# Table of elastic constant C33, band gap, maximum zone-centre phonon frequency without LO shift and elastic constant C11 for crystals that contain silver

For 12 crystals that contain silver, the elastic constant C33, band gap, maximum zone-centre phonon frequency without LO shift and elastic constant C11 were calculated at the GFN1-xTB level using tblite. The results are collected in the following table.

```
crystal,structure,C33 (GPa),band gap (eV),"max. phonon at Γ, no LO shift (cm⁻¹)",C11 (GPa)
AgW3S3,P6_3/m,455.2,0.000,350,104
Ag5Cl4F,I4/mmm,93.9,1.500,266,75
CuAg3Cl4,R-3m,93.2,0.787,240,79
CuAg3I4,R-3m,82.7,1.589,130,86
CuAg3Br2Cl2,R-3m,82.4,1.216,235,76
Ag5I4F,I4/mmm,81.8,0.938,169,62
CuAgCl2,R3m,76.9,1.702,260,57
CuAg3Br4,R-3m,74.4,1.288,155,70
Ag3IBr2,P-3m1,61.4,1.686,136,72
Ag3Br2Cl,P-3m1,57.9,1.771,184,71
Ag5AuCl6,R3,57.1,2.080,230,48
Ag2ICl,R-3m,55.3,1.503,163,80
```

Crystals with a higher elastic constant C33 tend to have a smaller band gap. Compare Ag5Cl4F and Ag5I4F: the elastic constant C33 is 93.9 GPa for Ag5Cl4F and 81.8 GPa for Ag5I4F, so Ag5Cl4F has the higher elastic constant C33. Its band gap, however, is larger: 1.500 eV against 0.938 eV. The elastic constant C33 is highest for AgW3S3 and lowest for Ag2ICl, at 455.2 GPa and 55.3 GPa respectively. The series CuAg3Cl4 93.2 GPa, CuAg3Br4 74.4 GPa, CuAg3I4 82.7 GPa varies only one element down a group of the periodic table. The elastic constant C33 does not move consistently in either direction.